This table collects calculated formation energy and mean nearest-neighbour distance for 17 crystals that contain tungsten, obtained with PBEsol as implemented in VASP. No calculation is needed for the mean atomic mass, which is determined by the formula.

| crystal | structure | formation energy (eV/atom) | mean nearest-neighbour distance (Å) | mean atomic mass (u) |
|---|---|---|---|---|
| TaW3 | P4_2/mmc | 0.0575 | 2.6134 | 183.12 |
| AgW3 | Fm-3m | 0.6688 | 2.7459 | 164.85 |
| NbW | Cmme | -0.0451 | 2.7343 | 138.37 |
| TaWMo10 | I4/mmm | -0.0478 | 2.7173 | 110.36 |
| ZrHfW2C2 | P3m1 | -0.4253 | 2.1759 | 110.24 |
| W2MoSe9 | Cmmm | 0.1800 | 2.4466 | 97.86 |
| NiW2B2 | Immm | -0.4995 | 2.0861 | 89.60 |
| Nb3W3C5 | Cm | -0.3173 | 2.1135 | 80.94 |
| TaW3Si8 | Cmmm | -0.4583 | 2.6161 | 79.76 |
| RuWN2 | P6_3/mmc | -0.0553 | 2.1349 | 78.23 |
| Nb2W2As3P5 | Cm | -0.5060 | 2.4690 | 77.76 |
| VW3Si7Ge | Cm | -0.4223 | 2.5833 | 72.64 |
| Cs4WSnCl12 | P4/mmm | -1.5070 | 2.6800 | 69.98 |
| Hf2WSiO8 | R3m | -2.6311 | 1.7777 | 58.07 |
| VWO4 | P2_1 | -2.2563 | 1.9219 | 49.80 |
| Al2WMoN4 | P3m1 | -0.7394 | 1.9001 | 48.72 |
| NbAl10W | P321 | -0.1900 | 2.7571 | 45.55 |

Among these crystals, the highest formation energy belongs to AgW3, at 0.6688 eV/atom, and the lowest to Hf2WSiO8, at -2.6311 eV/atom. Crystals with a higher mean atomic mass mostly have a higher formation energy as well.

One case against the tendency: Nb2W2As3P5, with a higher mean atomic mass than NbAl10W (77.76 u against 45.55 u), has a formation energy of -0.5060 eV/atom, which is lower than the -0.1900 eV/atom of NbAl10W. Averaged over the 3 crystals that contain silicon, the formation energy is -1.1706 eV/atom, compared with -0.4059 eV/atom for the rest.